**Calculated volume per atom, density, formation energy and Fermi velocity of crystals that contain vanadium**

We calculated the volume per atom, density, formation energy and Fermi velocity of 7 crystals that contain vanadium with LAK, using VASP 6.6.1, and collected the results in the table.

```
crystal,structure,volume per atom (Å³),density (g/cm³),formation energy (eV/atom),mean Fermi velocity (×10⁵ m/s)
VMo,CsCl type,14.941,8.163,-0.11,5.632
NbVMo2,F-43m,16.354,8.523,-0.05,5.442
VMo,Cmmm,15.069,8.093,-0.09,4.797
VGa,P4/mmm,14.277,7.017,-0.26,4.095
VAl,WC type,14.566,4.442,-0.25,3.871
VPt,Pmma,14.401,14.184,-0.59,3.186
VNiSi,half-Heusler,13.874,5.494,-0.26,1.626
```

As a rule, the higher the Fermi velocity, the larger the volume per atom, though not without exceptions. An exception is VMo (CsCl type): its Fermi velocity is higher than that of NbVMo2 (5.632 ×10⁵ m/s against 5.442 ×10⁵ m/s), yet its volume per atom is smaller (14.941 Å³ against 16.354 Å³). Take the 3 crystals that contain molybdenum. Their mean Fermi velocity is 5.290 ×10⁵ m/s, against 3.194 ×10⁵ m/s for the others.